Calculations with PET-OMat-S, performed in UPET, yield the distance to the site's neighbours, change in volume per atom and substitution energy of the 11 point defects in crystals that contain zirconium listed below.

```
crystal    crystal structure                      defect  mean distance to neighbours (Å)  change in volume (%)  substitution energy (eV)
ZrHfAl4C5                R3m  Zn-doped, cell of 33 atoms                           2.0995                 0.555                     2.744
Zr2SiSnO8              I-4m2  Ga-doped, cell of 48 atoms                           1.8564                 1.269                     4.501
ZrHfSn                 P-62m  Na-doped, cell of 27 atoms                           2.8271                 0.236                     1.350
ZrHfCN                   R3m  Mo-doped, cell of 28 atoms                           2.3007                -1.084                     2.547
Zr2Hf3N5                R-3m  Sc-doped, cell of 30 atoms                           2.2713                -0.374                    -0.617
ZrC                rock salt   Y-doped, cell of 32 atoms                           2.4263                 1.193                     1.737
Zr2HfTiO8                 Pm  Si-doped, cell of 48 atoms                           2.0335                 2.457                     1.528
ZrBeSi              P6_3/mmc  Ge-doped, cell of 24 atoms                           2.1802                 0.537                     0.284
ZrNi5                  F-43m   V-doped, cell of 24 atoms                           2.7330                -1.999                     1.883
Zr2HfN3                 Pmmn  Na-doped, cell of 24 atoms                           2.3598                 0.399                     2.019
ZrHfO4                  Cmmm  In-doped, cell of 24 atoms                           2.1855                 1.081                     7.517
```

The largest change in volume per atom in the table belongs to Si-doped Zr2HfTiO8, with 2.457 %, and the smallest to V-doped ZrNi5, with -1.999 %. The distance to the site's neighbours and the change in volume per atom tend to move in opposite directions across the table. A counterexample is provided by Y-doped ZrC and Sc-doped Zr2Hf3N5. The distance to the site's neighbours is 2.4263 Å for Y-doped ZrC and 2.2713 Å for Sc-doped Zr2Hf3N5, so that of Y-doped ZrC is larger. The change in volume per atom is 1.193 % for Y-doped ZrC and -0.374 % for Sc-doped Zr2Hf3N5, so that of Y-doped ZrC is larger. The 3 crystals that contain oxygen have a mean change in volume per atom of 1.602 %. For the remaining crystals the mean is -0.067 %. The defects are neutral, and their energies refer to atoms exchanged with the pure elements.